Lattice parameter a, Poisson's ratio, elastic constant C44 and bulk modulus computed for crystals with the zinc-blende structure

This file covers 16 crystals with the zinc-blende structure. Their lattice parameter a, Poisson's ratio, elastic constant C44 and bulk modulus are results of calculations with PET-OMat-S in UPET, not measured values.

```
crystal  a (Å)  Poisson's ratio  C44 (GPa)  bulk modulus (GPa)
CaTe      7.11            0.444        4.8               23.84
NiSe      5.32            0.465        9.6               86.01
MgTe      6.51            0.369       13.0               30.05
CuSe      5.49            0.440       14.2               71.18
CuBr      5.70            0.373       18.8               44.93
HgSe      6.27            0.334       22.0               39.50
MgSe      6.00            0.346       22.0               45.25
InSb      6.63            0.309       23.6               37.48
CdS       5.94            0.346       26.5               53.51
ZnS       5.45            0.292       46.4               69.47
AlAs      5.73            0.251       51.3               66.87
NbC       4.86            0.376       62.2              193.90
GaP       5.51            0.228       63.0               75.05
ZnO       4.63            0.355       63.4              128.11
HfC       5.04            0.359       64.0              153.60
SiC       4.38            0.160      235.3              210.82
```

Across the table, the bulk modulus mostly falls as the lattice parameter a rises, though not in every case. CdS and CuBr run against the tendency: with a lattice parameter a of 5.94 Å against 5.70 Å, CdS has the larger lattice parameter a, whereas its bulk modulus, 53.51 GPa against 44.93 GPa, is higher.

Values of the lattice parameter a lie between 4.38 Å, for SiC, and 7.11 Å, for CaTe. The mean lattice parameter a is 4.76 Å for the 3 crystals that contain carbon and 5.87 Å for the rest of the table.